A table of distance to the site's neighbours, substitution energy and change in volume per atom for nickel-doped crystals that contain tin

The table below lists the distance to the site's neighbours, substitution energy and change in volume per atom of 9 nickel-doped crystals that contain tin, all calculated with MACE-MPA-0 in MACE.

\begin{tabular}{lrrrrr}
\hline
crystal & crystal structure & defect & mean distance to neighbours (Å) & substitution energy (eV) & change in volume (\%) \\
\hline
CuSn & NiAs type & Ni-doped, cell of 32 atoms & 2.64 & -0.501 & -0.670 \\
HfCo2Sn & Heusler & Ni-doped, cell of 32 atoms & 2.69 & -0.157 & 0.256 \\
MnCo2Sn & Heusler & Ni-doped, cell of 32 atoms & 2.60 & -0.077 & 0.256 \\
SnP & rock salt & Ni-doped, cell of 32 atoms & 2.64 & 0.055 & -1.456 \\
ZnSnP2 & I-42d & Ni-doped, cell of 32 atoms & 2.22 & 0.292 & -1.738 \\
Sn & diamond & Ni-doped, cell of 32 atoms & 2.48 & 0.374 & -2.892 \\
Cu2ZnSnSe4 & I-42m & Ni-doped, cell of 32 atoms & 2.36 & 0.470 & -0.751 \\
CaCu2SnSe4 & I-4 & Ni-doped, cell of 32 atoms & 2.38 & 0.497 & -0.711 \\
Cu2ZnSnS4 & I-4 & Ni-doped, cell of 32 atoms & 2.23 & 1.059 & -1.448 \\
\hline
\end{tabular}

The highest substitution energy in the table belongs to Ni-doped Cu2ZnSnS4 (1.059 eV). The lowest substitution energy belongs to Ni-doped CuSn (-0.501 eV). On the whole, distance to the site's neighbours and substitution energy pull in opposite directions here: where the distance to the site's neighbours is larger, the substitution energy is usually lower. Counterexample: Ni-doped CaCu2SnSe4, distance to the site's neighbours 2.38 Å, substitution energy 0.497 eV, against Ni-doped ZnSnP2, distance to the site's neighbours 2.22 Å, substitution energy 0.292 eV. The distance to the site's neighbours is larger for Ni-doped CaCu2SnSe4, the substitution energy higher. These are neutral defects, and each energy assumes atoms are exchanged with the pure elements.